Using VASP, the mean nearest-neighbour distance and band gap of the 6 crystals of space group P3_221 collected in this table were computed with r2SCAN+D3(BJ).

| crystal | mean nearest-neighbour distance (Å) | band gap (eV) |
|---|---|---|
| HgTe | 2.7234 | 0.734 |
| HgSe | 2.5275 | 1.042 |
| HgS | 2.3881 | 1.691 |
| S | 2.0625 | 2.218 |
| O | 1.4305 | 4.225 |
| SiO2 | 1.6112 | 6.678 |

- Of all entries, O has the smallest mean nearest-neighbour distance at 1.4305 Å, whereas HgTe reaches 2.7234 Å, the largest mean nearest-neighbour distance listed.
- Crystals with a larger mean nearest-neighbour distance tend to have a smaller band gap.
- An exception is SiO2: its mean nearest-neighbour distance (1.6112 Å) is larger than that of O (1.4305 Å), yet its band gap, 6.678 eV, is larger than that of O (4.225 eV).
- The series HgS 2.3881 Å, HgSe 2.5275 Å, HgTe 2.7234 Å shows a steady rise of the mean nearest-neighbour distance as one element is exchanged for those below it in its group.